In this exercise we look at 11 point defects in crystals that contain aluminium. Their change in volume per atom, substitution energy and distance to the site's neighbours were calculated with SevenNet-l3i5, using SevenNet 0.13.0, and are listed in the table.

| crystal | crystal structure | defect | change in volume (%) | substitution energy (eV) | mean distance to neighbours (Å) |
|---|---|---|---|---|---|
| AlGaO3 | R3c | Ge-doped, cell of 40 atoms | 0.312 | 4.7 | 1.9540 |
| Al2InN3 | P3m1 | Ga-doped, cell of 36 atoms | 0.558 | 1.7 | 2.0100 |
| La3AlO | Pm-3m | N-doped, cell of 40 atoms | 0.690 | 2.8 | 2.5142 |
| Al2CoRu | Heusler | Ge-doped, cell of 32 atoms | 0.312 | 1.0 | 2.5406 |
| LaAlO3 | R-3c | Hf-doped, cell of 40 atoms | -1.099 | 2.7 | 2.6209 |
| GaAlP2 | P3m1 | Sn-doped, cell of 36 atoms | 2.126 | 2.1 | 2.6267 |
| Hf2Al3Cu | R-3m | Cd-doped, cell of 24 atoms | 1.251 | 0.9 | 2.6595 |
| TiAl3 | C2/m | Mn-doped, cell of 24 atoms | -2.544 | 0.3 | 2.7587 |
| AlCu | C2/m | Cd-doped, cell of 30 atoms | 1.459 | 0.4 | 2.8189 |
| YAlNi | P-62m | Cu-doped, cell of 27 atoms | 0.560 | 0.4 | 2.8467 |
| AlGa3InSb5 | R3m | Te-doped, cell of 30 atoms | 0.124 | -0.5 | 2.8794 |

- Ge-doped AlGaO3 has the highest substitution energy in the table, 4.7 eV, and Te-doped AlGa3InSb5 the lowest, -0.5 eV.
- In most cases, a crystal with a higher substitution energy has a smaller distance to the site's neighbours.
- Against this tendency, Hf-doped LaAlO3 has a higher substitution energy than Ga-doped Al2InN3 (2.7 eV against 1.7 eV) and still a larger distance to the site's neighbours (2.6209 Å against 2.0100 Å).
- A second exception involves Sn-doped GaAlP2 and Ge-doped Al2CoRu. Sn-doped GaAlP2 has the higher substitution energy (2.1 eV against 1.0 eV), yet its distance to the site's neighbours of 2.6267 Å is larger than the 2.5406 Å found for Ge-doped Al2CoRu.
- For the 3 crystals that contain oxygen, the substitution energy averages 3.4 eV. The other crystals average 0.8 eV.

Each defect is neutral, and its energy is counted for atoms exchanged with the pure elements.